Results for films that contain platinum: density of states near the Fermi level, mean nearest-neighbour distance and work function

The table lists the density of states near the Fermi level, mean nearest-neighbour distance and work function of 8 films that contain platinum, calculated with PBE in VASP.

| crystal | crystal structure | film | DOS within 0.2 eV of the Fermi level (states/eV per atom) | mean nearest-neighbour distance (Å) | work function (eV) |
|---|---|---|---|---|---|
| Al3Pt4Si(001) | – | 10 Å, Si at the surface | 0.37 | 2.53 | 4.75 |
| NiPtTe2(10-10) | P-3m1 | 14.5 Å | 0.65 | 2.69 | 4.67 |
| Al2CoPt2(010) | Imm2 | 7.4 Å | 0.69 | 2.45 | 4.74 |
| NiPtSiGe(010) | P2_1/m | 7.2 Å | 0.56 | 2.33 | 4.70 |
| PtSb(11-20) | NiAs type | 8.5 Å | 0.44 | 2.69 | 4.63 |
| Al2PtRh(110) | P4/mmm | 8.8 Å | 0.32 | 2.55 | 4.75 |
| HfPtSi2(100) | Pmn2_1 | 8.2 Å | 0.39 | 2.55 | 4.24 |
| Pd2Pt(110) | – | 8 Å, Pt at the surface | 2.32 | 2.69 | 5.36 |

Of all entries, Pd2Pt(110) gave the largest work function (5.36 eV) and HfPtSi2(100) the smallest (4.24 eV). No clear relation between the density of states near the Fermi level and the work function appeared in this table. For the 3 entries that contain silicon, the mean work function came to 4.56 eV. For the others it came to 4.83 eV.